## Calculated effective hole mass and mean nearest-neighbour distance for crystals that contain cadmium

This table covers 7 crystals that contain cadmium. It gives their effective hole mass and mean nearest-neighbour distance, calculated with r2SCAN. The program was VASP. The mean atomic mass is taken directly from the formula.

```json
[
  {"crystal": "Ba2CdGe2O7 (P-42_1m)", "hole mass (mₑ)": 2.882, "mean atomic mass (u)": 53.69, "mean nearest-neighbour distance (Å)": 1.951},
  {"crystal": "Zn3CdO4 (I-42m)", "hole mass (mₑ)": 0.400, "mean atomic mass (u)": 46.57, "mean nearest-neighbour distance (Å)": 2.004},
  {"crystal": "Cd2Ge2N3Cl3 (R3)", "hole mass (mₑ)": 0.962, "mean atomic mass (u)": 51.85, "mean nearest-neighbour distance (Å)": 2.134},
  {"crystal": "Zn3Cd3TeS5 (P3m1)", "hole mass (mₑ)": 0.318, "mean atomic mass (u)": 68.44, "mean nearest-neighbour distance (Å)": 2.412},
  {"crystal": "Cd10Te8SeS (Pm)", "hole mass (mₑ)": 0.218, "mean atomic mass (u)": 112.80, "mean nearest-neighbour distance (Å)": 2.760},
  {"crystal": "Cd5Te4Se (I-4m2)", "hole mass (mₑ)": 0.219, "mean atomic mass (u)": 115.14, "mean nearest-neighbour distance (Å)": 2.791},
  {"crystal": "CsKCdSe2 (P-4m2)", "hole mass (mₑ)": 1.282, "mean atomic mass (u)": 88.47, "mean nearest-neighbour distance (Å)": 3.037}
]
```

The mean nearest-neighbour distance ranges from 1.951 Å for Ba2CdGe2O7 to 3.037 Å for CsKCdSe2. The mean atomic mass and the mean nearest-neighbour distance tend to rise together. A higher mean atomic mass usually comes with a larger mean nearest-neighbour distance. Not every pair fits. For Ba2CdGe2O7 the mean atomic mass is 53.69 u and the mean nearest-neighbour distance is 1.951 Å. For Zn3CdO4 they are 46.57 u and 2.004 Å. The mean nearest-neighbour distance of Ba2CdGe2O7 is smaller, although its mean atomic mass is higher.